This table holds calculated band gap and effective electron mass for 10 crystals of space group R-3m that contain oxygen. The method is PBEsol, the program VASP. Before these calculations, all structures had been relaxed with PBE.

| crystal | band gap (eV) | electron mass (mₑ) |
|---|---|---|
| Li7AgO4 | 2.14 | 0.863 |
| CaNiO2 | 1.02 | 1.334 |
| La4Zr3HfO14 | 3.95 | 0.953 |
| KBiO2 | 0.86 | 0.340 |
| Zr4HfO10 | 3.28 | 0.849 |
| Na7AgO4 | 0.92 | 0.442 |
| Mg4HgO5 | 1.22 | 0.359 |
| Sc3Zn2GaO8 | 2.76 | 0.313 |
| ScZn2Ga3O8 | 2.32 | 0.246 |
| Mg4ZnO5 | 3.14 | 0.347 |

Sorting by band gap leaves the effective electron mass without any clear pattern. La4Zr3HfO14 has the largest band gap, 3.95 eV, and KBiO2 the smallest, 0.86 eV. PBEsol usually gives band gaps below the measured values.